Calculated surface energy, density of states near the Fermi level and mean nearest-neighbour distance across films with (010) faces that contain oxygen

VASP 6.6.1 was used to compute the surface energy, density of states near the Fermi level and mean nearest-neighbour distance of 11 films with (010) faces that contain oxygen with PBE. The table collects the results.

```
crystal       crystal structure    film  surface energy (J/m²)  DOS within 0.2 eV of the Fermi level (states/eV per atom)  mean nearest-neighbour distance (Å)
RhIrO4(010)                Cmmm   9.7 Å                   1.12                                                      0.724                                1.969
TaVO4(010)                 Cmmm  10.1 Å                   0.50                                                      0.553                                1.968
Sr2CuO3(010)               Immm   6.0 Å                   1.02                                                      0.374                                2.137
VWO4(010)                  Cmmm   6.9 Å                   0.70                                                      0.519                                1.937
TaPO(010)                P2_1/c  11.4 Å                   1.08                                                      0.301                                2.076
CuAgO2(010)                C2/m   8.5 Å                   1.17                                                      0.659                                1.947
TaWO4(010)                 Cmmm   3.6 Å                   1.32                                                      0.478                                1.984
Ta3WO8(010)                Cmmm  10.6 Å                   1.27                                                      0.537                                1.987
PtOsO4(010)                Cmmm  12.9 Å                   0.80                                                      0.774                                1.981
HfWO4(010)                 Cmmm  10.5 Å                   0.87                                                      0.699                                1.998
IrMoO5(010)                Amm2   5.9 Å                   0.70                                                      0.412                                1.892
```

Does the density of states near the Fermi level follow the mean nearest-neighbour distance here? Not in any clear way. Similar mean nearest-neighbour distance does not mean similar density of states near the Fermi level. Ta3WO8(010) and PtOsO4(010) show this, with a mean nearest-neighbour distance of 1.987 Å and 1.981 Å but a density of states near the Fermi level of 0.537 states/eV per atom and 0.774 states/eV per atom.